A table of density of states near the Fermi level and Fermi velocity for crystals of space group R-3m

The table lists the calculated density of states near the Fermi level and Fermi velocity of 11 crystals of space group R-3m, obtained at the LDA level with FLEUR. The calculations started from structures that had already been relaxed with PBEsol. No calculation was needed for the mean atomic mass, which followed from each formula.

\begin{tabular}{lrrr}
\hline
crystal & DOS within 0.2 eV of the Fermi level (states/eV per atom) & mean atomic mass (u) & mean Fermi velocity (×10⁵ m/s) \\
\hline
Co2PI & 0.72 & 69 & 2.6 \\
NaVS2 & 1.12 & 35 & 1.0 \\
HfCdBi2 & 0.40 & 177 & 7.1 \\
TiCdBi2 & 0.73 & 145 & 4.9 \\
CoPtO2 & 0.18 & 72 & 6.1 \\
ZrCdBi2 & 0.47 & 155 & 6.3 \\
Hg2TeSe & 0.57 & 152 & 6.7 \\
CePt & 1.54 & 168 & 3.5 \\
CoPt & 1.06 & 127 & 4.0 \\
AuPt & 0.60 & 196 & 6.4 \\
CuSn & 0.35 & 91 & 12.5 \\
\hline
\end{tabular}

No crystal in the table exceeded the Fermi velocity of CuSn, which came to 12.5 ×10⁵ m/s, and none fell below the 1.0 ×10⁵ m/s of NaVS2. Broadly, the crystals with the higher Fermi velocities were those with the lower densities of states near the Fermi level. The tendency did not hold for Hg2TeSe and CoPtO2. Although Hg2TeSe had the higher Fermi velocity, 6.7 ×10⁵ m/s against 6.1 ×10⁵ m/s, its density of states near the Fermi level was higher (0.57 states/eV per atom against 0.18 states/eV per atom).